How crystals that contain aluminium differ in effective hole mass and density

Here are 6 crystals that contain aluminium, with their effective hole mass and density as calculated with PBEsol using VASP.

\begin{tabular}{lrrr}
\hline
crystal & structure & hole mass (mₑ) & density (g/cm³) \\
\hline
ScAlCd4O7 & P6\_3/mmc & 4.18 & 5.9 \\
Y2ScAl5N8 & P1 & 0.51 & 4.7 \\
Sc2Al3GaN6 & Amm2 & 0.46 & 4.7 \\
Al5InAs6 & P3m1 & 0.24 & 4.1 \\
Al3InSbAsP2 & Pm & 0.21 & 3.9 \\
AlGaSbP & Cm & 0.16 & 4.3 \\
\hline
\end{tabular}

- ScAlCd4O7 tops the list for density with 5.9 g/cm³, while Al3InSbAsP2 comes last with 3.9 g/cm³.
- By and large, the higher the density, the larger the effective hole mass.
- The tendency has exceptions, among them AlGaSbP and Al5InAs6. Although the density of AlGaSbP is higher, at 4.3 g/cm³ against 4.1 g/cm³, its effective hole mass is smaller: 0.16 mₑ against 0.24 mₑ.
- Among the 3 crystals that contain scandium, the mean density is 5.1 g/cm³. For all the others it is 4.1 g/cm³.